For each of 19 films with (10-10) faces, the table gives the electron affinity, ionisation energy and minimum direct gap as calculated with HSE06@PBE in GPAW. I took the structures from an earlier relaxation with PBE.

\begin{tabular}{lrrrrr}
\hline
crystal & crystal structure & film & electron affinity (eV) & ionisation energy (eV) & minimum direct gap (eV) \\
\hline
AlN(10-10) & wurtzite & 10.9 Å & 2.69 & 6.545 & 3.9 \\
SiC(10-10) & wurtzite & 21.4 Å, H-capped & 2.08 & 5.501 & 3.8 \\
Al5InN6(10-10) & P31m & 14.4 Å & 3.25 & 6.907 & 3.7 \\
GeC(10-10) & wurtzite & 16.9 Å, H-capped & 1.47 & 4.823 & 3.3 \\
AlAuO2(10-10) & P6\_3/mmc & 5.1 Å & 4.02 & 5.279 & 3.3 \\
SiGe(10-10) & R-3m & 3.4 Å, H-capped & 2.61 & 5.679 & 3.1 \\
MgCdSe2(10-10) & P6\_3mc & 3.7 Å & 3.39 & 6.448 & 3.1 \\
BeTe(10-10) & wurtzite & 13.8 Å & 2.83 & 5.576 & 3.0 \\
CsInI2(10-10) & P-3m1 & 4.5 Å & 2.54 & 5.550 & 3.0 \\
ZnS(10-10) & P6\_3mc & 16.7 Å & 3.69 & 6.653 & 3.0 \\
AlSb(10-10) & wurtzite & 3.8 Å & 3.11 & 5.584 & 2.7 \\
GaN(10-10) & wurtzite & 13.9 Å & 3.87 & 6.532 & 2.7 \\
ZnO(10-10) & – & 14 Å, Zn at the surface & 4.86 & 7.326 & 2.5 \\
CdTe(10-10) & wurtzite & 4.0 Å & 3.46 & 5.824 & 2.4 \\
Al5GaAs6(10-10) & P31m & 12.1 Å & 3.74 & 5.706 & 2.3 \\
Zn3CdO4(10-10) & – & 11 Å, Cd at the surface & 4.53 & 6.518 & 2.0 \\
CdSe(10-10) & wurtzite & 15.2 Å & 4.55 & 6.253 & 1.7 \\
HgTe(10-10) & P3\_121 & 10.9 Å & 4.04 & 5.518 & 1.5 \\
LiZnSb(10-10) & P6\_3mc & 15.5 Å & 3.71 & 4.516 & 1.2 \\
\hline
\end{tabular}

At the top of the minimum direct gap range is AlN(10-10) with 3.9 eV, and at the bottom is LiZnSb(10-10) with 1.2 eV. Where the electron affinity is larger, the minimum direct gap is mostly smaller. Against this trend, AlAuO2(10-10) has a minimum direct gap of 3.3 eV, which is larger than the 2.7 eV of AlSb(10-10), although its electron affinity of 4.02 eV is larger than the 3.11 eV of AlSb(10-10).